Crystals that contain silicon: densities of states near the Fermi level

Let's look at 13 crystals that contain silicon. We use FLEUR MaX-R8.1 with WC to calculate their densities of states near the Fermi level, and the table sums them up. We take the crystal structures as relaxed beforehand with PBE, and compute everything here on top of them. We don't compute the mean atomic mass. It follows directly from the chemical formula.

| crystal | structure | mean atomic mass (u) | DOS within 0.2 eV of the Fermi level (states/eV per atom) |
|---|---|---|---|
| TiSi2 | Fddd | 34.7 | 0.373 |
| TiSi | Cmmm | 38.0 | 0.565 |
| ZrTi2VSi4 | Pmmm | 43.8 | 0.599 |
| TiFePdSi2 | I-4m2 | 53.3 | 0.670 |
| Cu7SiGe | P3m1 | 60.6 | 0.252 |
| HfTiSi2 | Cmmm | 70.6 | 0.524 |
| TiTaSi2 | Immm | 71.2 | 0.482 |
| Ni3Pd2PtSi3 | Amm2 | 74.3 | 0.252 |
| W2MoSi5Ge | Cm | 75.2 | 0.113 |
| SiGe4Sn3 | P3m1 | 84.3 | 0.185 |
| SiGe4Pb3 | P3m1 | 117.5 | 0.342 |
| HfTaSi | Amm2 | 129.2 | 0.709 |
| Ta2Si | I4/mcm | 130.0 | 0.572 |

Of all these crystals, W2MoSi5Ge shows the lowest density of states near the Fermi level at 0.113 states/eV per atom, while HfTaSi reaches 0.709 states/eV per atom, the highest density of states near the Fermi level here. Knowing the density of states near the Fermi level of a crystal here tells us little about its mean atomic mass. The 4 crystals that contain germanium have a mean density of states near the Fermi level of 0.223 states/eV per atom, and the others have one of 0.527 states/eV per atom. TiSi and Ta2Si have almost the same density of states near the Fermi level, 0.565 states/eV per atom and 0.572 states/eV per atom, but their mean atomic mass differs clearly: 38.0 u against 130.0 u.